For 8 crystals of space group P-3m1, the Young's modulus, elastic constant C33 and elastic constant C13 were calculated with LDA in VASP. The values are collected in the following table. Unlike the other columns, the mean atomic mass is obtained from the formula rather than from the calculations.

```
crystal	mean atomic mass (u)	Young's modulus (GPa)	C33 (GPa)	C13 (GPa)
BaCa2Bi2	127.1	43.60	40.2	23.33
BaCa2Sb2	92.2	46.95	43.1	24.93
BaCa2As2	73.5	57.81	54.3	29.57
Ba2TiNbS6	60.8	43.04	160.7	26.50
Be2CuAs2	46.3	102.98	186.6	73.29
MgBe2P2	20.9	154.50	192.1	41.23
Mg2CdO3	34.8	229.28	324.4	102.03
Na2PdC2	35.3	61.01	414.6	19.55
```

In general, a higher Young's modulus goes with a higher elastic constant C13, although the trend is not strict. One counterexample is Na2PdC2, whose Young's modulus of 61.01 GPa is higher than that of Ba2TiNbS6 (43.04 GPa). Its elastic constant C13 of 19.55 GPa is nevertheless lower than the 26.50 GPa found for Ba2TiNbS6.